The table lists mean nearest-neighbour distance, density and net spin moment per atom for 7 crystals that contain iron. All values were calculated with r2SCAN in the unnamed plane-wave code.

| crystal | structure | mean nearest-neighbour distance (Å) | density (g/cm³) | net moment per atom (μB) |
|---|---|---|---|---|
| FeCo | CsCl type | 2.46 | 8.3 | 2.41 |
| FeMo | P4/nmm | 2.60 | 9.1 | 1.23 |
| FeMo | CsCl type | 2.61 | 9.2 | 1.07 |
| ZrFe2PbO6 | R32 | 2.03 | 7.2 | 1.00 |
| LaFeO3 | R-3c | 2.09 | 6.6 | 0.99 |
| FePd3 | P4/mmm | 2.72 | 10.8 | 0.00 |
| FePt3 | P4/mmm | 2.74 | 18.2 | 0.00 |

FePt3 has the highest density in the table, at 18.2 g/cm³. LaFeO3 has the lowest, at 6.6 g/cm³. Where the mean nearest-neighbour distance is larger, the density is usually higher as well. The trend is not followed by LaFeO3 and ZrFe2PbO6. The mean nearest-neighbour distance of LaFeO3 is larger (2.09 Å, against 2.03 Å for ZrFe2PbO6), while the density of LaFeO3, at 6.6 g/cm³, is lower than the 7.2 g/cm³ of ZrFe2PbO6. FePd3 and FePt3 have nearly the same mean nearest-neighbour distance (2.72 Å and 2.74 Å), but their density differs clearly: 10.8 g/cm³ against 18.2 g/cm³.